Crystals that contain nickel, Fermi velocity, elastic constant C11 and bulk modulus

The table holds the Fermi velocity, elastic constant C11 and bulk modulus of 12 crystals that contain nickel. All values are my own calculations with PBEsol, run in the unnamed plane-wave code.

```
crystal	mean Fermi velocity (×10⁵ m/s)	C11 (GPa)	bulk modulus (GPa)
InNiCu2 (P4/mmm)	5.969	186	149.22
Al2NiCu (Heusler)	10.219	192	154.86
ZnNi2Ge (Heusler)	6.407	192	176.06
TiZnNi2 (Heusler)	3.537	209	180.44
InNi2Cu (P4/mmm)	4.282	232	165.76
AlNiCu (P3m1)	4.927	233	152.24
Ti2NiMo (P4/mmm)	2.944	252	175.38
NiAg (R-3m)	3.141	267	161.79
Co2NiSn (P4/mmm)	1.516	276	195.51
ZnNiPd2 (P4/mmm)	2.771	308	184.64
TaAlNiIr (P4mm)	4.924	372	232.56
MnFeNi (P3m1)	2.806	535	281.85
```

Crystals with a higher bulk modulus mostly have a higher elastic constant C11 as well, though not without exceptions. Compare TiZnNi2 with NiAg: the first has the higher bulk modulus (180.44 GPa against 161.79 GPa) and still the lower elastic constant C11 (209 GPa against 267 GPa). Of all entries, MnFeNi comes out with the highest bulk modulus (281.85 GPa), while InNiCu2 has the lowest (149.22 GPa).